Computed volume per atom, effective electron mass and effective hole mass for crystals that contain bismuth

The table brings together 8 crystals that contain bismuth and their volume per atom, effective electron mass and effective hole mass, every figure the result of a calculation with r2SCAN, run in VASP 6.6.1.

```
crystal             volume per atom (Å³)  electron mass (mₑ)  hole mass (mₑ)
Ca2Mg4Bi3Sb (P3m1)                  29.7               0.313           0.192
Ca8Bi3SbO2 (Amm2)                   26.4               0.240           0.242
YBi3Cl12 (Im-3m)                    38.6               0.268           0.255
Li12BiSb3 (Pm-3m)                   17.8               0.324           0.280
ScIn3Bi2N6 (C2)                     13.9               0.281           0.313
GaBiSeO6 (P312)                     12.1               0.772           0.574
YScBi2O6 (P3m1)                     13.9               0.526           0.596
LiZrTiBiO6 (Cm)                     14.5               2.223           1.839
```

The effective hole mass and the volume per atom pull in opposite directions for most of these crystals, a larger effective hole mass generally coming with a smaller volume per atom. The comparison of LiZrTiBiO6 with GaBiSeO6 goes against the trend. With 1.839 mₑ to 0.574 mₑ, LiZrTiBiO6 has the larger effective hole mass, but with 14.5 Å³ to 12.1 Å³, its volume per atom is the larger of the two.

Those 4 crystals that contain oxygen come out at 16.7 Å³ for the mean volume per atom, and the remaining crystals at 25.0 Å³. For volume per atom, YBi3Cl12 sits at the upper end of the table with 38.6 Å³ and GaBiSeO6 at the lower end with 12.1 Å³.